# Calculated volume per atom, band gap, density and bulk modulus for crystals that contain sulfur

For 8 crystals that contain sulfur, volume per atom, band gap, density and bulk modulus were calculated with LDA, using VASP. The table gives the results.

```
crystal        structure  volume per atom (Å³)  band gap (eV)  density (g/cm³)  bulk modulus (GPa)
Cd2SeS            P4/mmm                 20.48            0.0              6.8                  85
Y4Se3S             Pm-3m                 21.89            0.0              5.9                  97
BeCdSeS             P3m1                 20.12            1.8              4.8                  71
K2TaNbS6          P4/mmm                 21.78            0.0              4.2                  93
K2SnBiAsS6            P3                 25.21            1.3              4.0                  36
Zn4TeSe2S           Amm2                 22.23            0.6              5.4                  69
Li2S        antifluorite                 14.42            3.1              1.8                  46
FeNiS4              P2/m                 13.45            0.0              5.0                 159
```

The bulk modulus ranges from 36 GPa for K2SnBiAsS6 to 159 GPa for FeNiS4. Mostly, the band gap is smaller in crystals whose bulk modulus is higher. Against the trend, BeCdSeS has a higher bulk modulus than K2SnBiAsS6, 71 GPa against 36 GPa, and a band gap that is larger, 1.8 eV against 1.3 eV.